**Calculated lattice thermal conductivity at 300 K, density and volume per atom of crystals that contain oxygen**

For 12 crystals that contain oxygen, the lattice thermal conductivity at 300 K, density and volume per atom were calculated with PBEsol using Quantum ESPRESSO. The results are given in the table below.

| crystal | lattice thermal conductivity at 300 K (W/(m K)) | density (g/cm³) | volume per atom (Å³) |
|---|---|---|---|
| LiCuO2 (C2/m) | 15.65 | 4.6 | 9.3 |
| MgZn3O4 (Pm-3m) | 11.94 | 6.1 | 9.6 |
| MgZn2O3 (I4/mmm) | 11.78 | 5.8 | 9.6 |
| AlAuO2 (P6_3/mmc) | 37.15 | 9.6 | 11.1 |
| Al2CO (I-42d) | 43.09 | 3.0 | 11.2 |
| NaCuO2 (C2/m) | 16.51 | 4.3 | 11.5 |
| MgZnO2 (R3m) | 40.77 | 4.3 | 11.8 |
| Si2N2O (Cmc2_1) | 77.55 | 2.8 | 12.0 |
| CdO2 (Pa-3) | 8.26 | 6.4 | 12.5 |
| Ba2TaAlO6 (Fm-3m) | 8.55 | 7.7 | 12.5 |
| YAgO2 (P6_3/mmc) | 13.56 | 5.9 | 16.1 |
| La2SeO2 (P-3m1) | 10.54 | 6.4 | 20.2 |

Among these crystals, the lattice thermal conductivity at 300 K reached its maximum of 77.55 W/(m K) for Si2N2O and its minimum of 8.26 W/(m K) for CdO2. When the crystals were compared pairwise, the one with the higher density usually had the lower lattice thermal conductivity at 300 K. An exception was AlAuO2, whose density of 9.6 g/cm³ exceeded the 5.8 g/cm³ of MgZn2O3, while its lattice thermal conductivity at 300 K of 37.15 W/(m K) was higher than the 11.78 W/(m K) of MgZn2O3.